Using MACE-MPA-0 in MACE, the estimated Vickers hardness and elastic constant C13 were calculated for 11 crystals of space group P-4m2, and the results are tabulated below. Mean atomic masses are given for reference and follow from the formulae.

```
crystal      estimated Vickers hardness (GPa)  mean atomic mass (u)  C13 (GPa)
SiGeSn2                                   3.6                  84.5       51.1
AlGaIn2Sb4                                3.1                 101.7       37.2
AlIn2BSb4                                 2.8                  94.3       44.8
GaInP2                                    5.5                  61.6       57.8
AlInP2                                    6.0                  50.9       69.8
Al2PN                                     7.9                  24.7      111.4
Al2GaIn3Sb6                               3.1                  99.9       37.4
Si3Ge                                     6.9                  39.2       59.9
In2SbP                                    2.9                  95.6       40.9
Al2GaIn3As6                               3.9                  76.5       51.7
Al2SbAs                                   4.3                  62.7       48.9
```

As a tendency, a higher mean atomic mass goes with a lower elastic constant C13. For SiGeSn2 and Al2SbAs the order is different: SiGeSn2 has the higher mean atomic mass (84.5 u versus 62.7 u), while its elastic constant C13 (51.1 GPa) is higher than that of Al2SbAs (48.9 GPa). Crystals that contain antimony (5 in the table) average 41.8 GPa in elastic constant C13, and the rest 67.0 GPa.